## Point defects in crystals that contain tantalum: density of states near the Fermi level and maximum shift of a host atom

The table lists the density of states near the Fermi level and maximum shift of a host atom of 8 point defects in crystals that contain tantalum. All values were calculated with PBEsol in the unnamed code.

```
crystal,crystal structure,defect,DOS within 0.4 eV of the Fermi level (states/eV per atom),max. shift of a host atom (Å)
Ta6Nb,R-3,"Nb-on-Ta antisite, cell of 35 atoms",1.348,0.02
TaV2,cubic Laves,"H interstitial, cell of 25 atoms",1.196,0.07
Ti3Ta2Si3,Ama2,"Ti-on-Ta antisite (15-fold site), cell of 32 atoms",0.747,0.04
Ta3W2,Fmmm,"O interstitial, cell of 36 atoms",0.712,0.35
TaNbC2,R-3m,"Nb vacancy, cell of 27 atoms",0.281,0.10
ZrTaC2,R-3m,"Zr-on-Ta antisite, cell of 28 atoms",0.268,0.05
TaSn2SeS5,–,"Sn-on-S antisite (site 3 of 3), sheet, cell of 36 atoms",0.239,1.15
TaN,WC type,"Ta vacancy, cell of 35 atoms",0.195,0.15
```

There is a tendency for the maximum shift of a host atom to decrease as the density of states near the Fermi level increases. The tendency does not hold for the O interstitial in Ta3W2 and the Zr-on-Ta antisite in ZrTaC2. Although the density of states near the Fermi level of the O interstitial in Ta3W2 is higher (0.712 states/eV per atom against 0.268 states/eV per atom), its maximum shift of a host atom is larger (0.35 Å against 0.05 Å). The Sn-on-S antisite in TaSn2SeS5 has the largest maximum shift of a host atom, at 1.15 Å, and the Nb-on-Ta antisite in Ta6Nb the smallest, at 0.02 Å.